**Maximum gap near the Fermi level and maximum atomic spin moment of point defects in crystals that contain bromine**

HSE06@PBE calculations in GPAW give the maximum gap near the Fermi level and maximum atomic spin moment of the 6 point defects in crystals that contain bromine listed here. All structures had first been relaxed, using r2SCAN+D3(BJ).

```
crystal,crystal structure,defect,max. gap near the Fermi level (eV),max. spin moment of an atom (μB)
BeBr2,Ibam,12.5% Se,3.8,0.346
H6C6Br3N,P2_1/m,"H vacancy (site 3 of 5), cell of 31 atoms",2.8,0.303
BrF3,Cmc2_1,25% Te,1.8,0.388
SbBr3,R-3,"Sn-doped, cell of 32 atoms",1.8,0.213
BiBr3,C2/m,"Sn-doped, cell of 32 atoms",1.6,0.213
BiSBr,Pnma,"S-on-Br antisite, cell of 24 atoms",1.4,0.376
```

The maximum gap near the Fermi level ranges from 1.4 eV for the S-on-Br antisite in BiSBr to 3.8 eV for BeBr2 with 12.5% Se. Sorting by maximum gap near the Fermi level leaves the maximum atomic spin moment without any clear pattern.